Calculated band gaps of crystals of two elements

Calculations with WC in Elk supply the band gaps of the 8 crystals of two elements shown below. The crystal structures had previously been relaxed with PBE, and these calculations were made on the relaxed structures. It should be understood that the mean atomic mass follows from the formula and is not a calculated result.

```
crystal,structure,mean atomic mass (u),band gap (eV)
TiO2,rutile,26.62,1.794
TiSi,Cmmm,37.98,0.000
Si7Sn,I-42m,39.41,0.376
AgCl,rock salt,71.66,0.719
MnPd,CsCl type,80.68,0.000
CuSn,P4/mmm,91.13,0.000
AgBr,rock salt,93.89,0.486
OsSi,P2_13,109.16,0.494
```

For the crystals listed, knowledge of the band gap gives little indication of the mean atomic mass.